Calculations with MACE-MPA-0 in MACE yield the Young's modulus and bulk modulus for 18 crystals that contain zirconium. These values make up the table.

| crystal | structure | Young's modulus (GPa) | bulk modulus (GPa) |
|---|---|---|---|
| Lu4ZrSe4O4 | C2/m | 99.6 | 73 |
| ZrZn2In | P4/mmm | 150.1 | 96 |
| ZrVAl6 | P4/mmm | 146.1 | 109 |
| Ba2ZrRuO6 | C2/m | 154.4 | 129 |
| ZrTi2PtSi4 | Pm | 141.1 | 146 |
| Sr2ZrNbO6 | P4/m | 193.0 | 146 |
| ZrPtSi2 | Pmn2_1 | 121.4 | 150 |
| ZrTiSi2 | Pmc2_1 | 238.4 | 150 |
| ZrGe2SnO8 | C222 | 147.0 | 152 |
| ZrHfMo2O8 | C222 | 98.7 | 160 |
| Zr2TiNbSi4 | Pm | 246.4 | 160 |
| ZrNbSi2 | Pmc2_1 | 245.8 | 169 |
| ZrTaSi4 | P2 | 282.4 | 192 |
| Zr3Ti3CrN7 | Cm | 296.7 | 235 |
| ZrHfN2 | Fdd2 | 370.6 | 250 |
| Zr4Ti3N7 | C2/m | 326.3 | 251 |
| ZrHf4C4N | R3m | 473.0 | 280 |
| ZrW4C5 | P-6m2 | 487.2 | 405 |

The bulk modulus and the Young's modulus mostly rise together in this table. The tendency does not hold for ZrHfMo2O8 and Ba2ZrRuO6. Although the bulk modulus is higher for ZrHfMo2O8, at 160 GPa compared with 129 GPa, its Young's modulus of 98.7 GPa is lower than the 154.4 GPa of Ba2ZrRuO6.